I used Quantum ESPRESSO 7.5 with PBEsol to calculate the gap between filled and empty levels and maximum atomic spin moment of the 6 nitrogen-doped crystals in this table.

| crystal | crystal structure | defect | gap between filled and empty levels (eV) | max. spin moment of an atom (μB) |
|---|---|---|---|---|
| Ba3ZrTi2O9 | Cmm2 | N-doped, cell of 30 atoms | 0.53 | 0.554 |
| TiO2 | P4_2/mnm | N-doped, cell of 24 atoms | 0.44 | 0.513 |
| ZrHf3O8 | Amm2 | N-doped, cell of 24 atoms | 0.15 | 0.498 |
| SnSiO4 | C222_1 | N-doped, cell of 24 atoms | 1.05 | 0.562 |
| AlInCu2O4 | P2/m | N-doped, cell of 32 atoms | 0.00 | 0.133 |
| MgZnCdO3 | P3m1 | N-doped, cell of 24 atoms | 0.00 | 0.386 |

Of all entries, N-doped SnSiO4 comes out with the largest maximum atomic spin moment (0.562 μB). The smallest maximum atomic spin moment is that of N-doped AlInCu2O4, at 0.133 μB. As a rule in this table, a larger maximum atomic spin moment goes together with a larger gap between filled and empty levels. Similar maximum atomic spin moment does not mean similar gap between filled and empty levels here: N-doped Ba3ZrTi2O9 (0.554 μB, 0.53 eV) and N-doped SnSiO4 (0.562 μB, 1.05 eV).